This entry covers 13 point defects in crystals that contain antimony. Their maximum shift of a host atom and defect formation energy were calculated with MACE-MPA-0, using MACE.

\begin{tabular}{lrrrr}
\hline
crystal & crystal structure & defect & max. shift of a host atom (Å) & defect formation energy (eV) \\
\hline
GeSnSb4Te8 & P-1 & Ge-on-Sb antisite (site 2 of 2), cell of 28 atoms & 0.16 & 0.040 \\
Pb5Sb & R32 & Pb-on-Sb antisite, cell of 24 atoms & 0.06 & 0.082 \\
BeAuSb & Cmc2\_1 & Be-on-Au antisite, cell of 24 atoms & 0.17 & 0.941 \\
Al4GaSb5 & Cm & Ga interstitial, cell of 31 atoms & 0.07 & 1.182 \\
GaInSbAs & P3m1 & As-on-Ga antisite, cell of 36 atoms & 0.08 & 1.222 \\
GaIn3Sb4 & R3m & In vacancy (site 1 of 3), cell of 31 atoms & 0.39 & 1.237 \\
Al8Sb3As2P3 & P3m1 & Sb-on-Al antisite (next to 1 As and 3 Sb), cell of 48 atoms & 0.22 & 1.318 \\
PbSb2S3O3 & Cm & Pb-on-Sb antisite, cell of 27 atoms & 0.25 & 1.564 \\
In3Sb2P & P3m1 & Sb vacancy (site 1 of 2), cell of 23 atoms & 1.18 & 1.658 \\
Al5Sb2P3 & I-4m2 & Al vacancy (site 1 of 3), cell of 29 atoms & 0.45 & 2.113 \\
Al2SbAs & Cm & Al vacancy (site 5 of 6), cell of 23 atoms & 0.43 & 2.228 \\
CaSbAsO6 & P312 & Cu interstitial, cell of 28 atoms & 0.16 & 2.295 \\
PtSb & NiAs type & B interstitial, cell of 33 atoms & 1.09 & 2.325 \\
\hline
\end{tabular}

The maximum shift of a host atom and the defect formation energy tend to rise together. Some crystals do not follow this. The In vacancy in GaIn3Sb4 has a larger maximum shift of a host atom than the Cu interstitial in CaSbAsO6, at 0.39 Å against 0.16 Å. Yet its defect formation energy is lower, at 1.237 eV against 2.295 eV. The Ge-on-Sb antisite in GeSnSb4Te8 too goes against the tendency when set beside the Ga interstitial in Al4GaSb5. It has the larger maximum shift of a host atom of the two, 0.16 Å compared with 0.07 Å for the Ga interstitial in Al4GaSb5. Its defect formation energy, 0.040 eV, is lower than the 1.182 eV found for the Ga interstitial in Al4GaSb5. The mean maximum shift of a host atom is 0.62 Å for the 3 crystals that contain phosphorus. It is 0.29 Å for the remaining ones. The largest maximum shift of a host atom here is 1.18 Å, for the Sb vacancy in In3Sb2P. The smallest is 0.06 Å, for the Pb-on-Sb antisite in Pb5Sb.

Only neutral defects are considered. Their energies assume exchange of atoms with the pure elements.